Computed density and mean nearest-neighbour distance for a set of crystals with the fcc structure

Calculated values of density and mean nearest-neighbour distance are given for 9 crystals with the fcc structure. All calculations were carried out in VASP at the r2SCAN+rVV10 level.

| crystal | density (g/cm³) | mean nearest-neighbour distance (Å) |
|---|---|---|
| Sb | 7.54 | 3.3601 |
| Cr | 7.53 | 2.5308 |
| Mo | 10.07 | 2.8180 |
| Sc | 3.00 | 3.2773 |
| Ti | 4.62 | 2.8987 |
| Cu | 9.29 | 2.5228 |
| Bi | 11.23 | 3.5219 |
| W | 19.10 | 2.8275 |
| Ta | 16.18 | 2.9722 |

The density and the mean nearest-neighbour distance appear to be unrelated for the crystals listed here. The mean nearest-neighbour distance ranges from 2.5228 Å for Cu to 3.5219 Å for Bi. The density of Sb is 7.54 g/cm³ and that of Cr is 7.53 g/cm³, so the two are close in this respect. Their mean nearest-neighbour distance, however, is 3.3601 Å and 2.5308 Å respectively.